# Lattice parameter a, effective electron mass and effective hole mass across crystals of space group R-3 that contain oxygen

Here are 9 crystals of space group R-3 that contain oxygen. Their lattice parameter a, effective electron mass and effective hole mass were calculated with PBEsol in CP2K. These results say nothing about whether each crystal can be synthesised, and a few of them exist only on paper.

```
crystal     a (Å)  electron mass (mₑ)  hole mass (mₑ)
Li2SbAsO6  5.1253                0.44           3.044
SiSn3O8    6.9814                0.13           2.802
TeSeO6     4.8735                0.34           2.543
La2SnPbO6  6.2053                0.97           1.887
TaNbAg2O6  5.4855                0.44           1.839
Li2TaNbO6  5.1983                0.60           1.778
CaHgC2O6   5.0692                0.87           1.767
La2YAlO6   5.7619                1.55           1.425
La2ScAlO6  5.5751                1.23           0.980
```

There is no clear relation between the lattice parameter a and the effective electron mass in this table. The lattice parameter a ranges from 4.8735 Å for TeSeO6 to 6.9814 Å for SiSn3O8.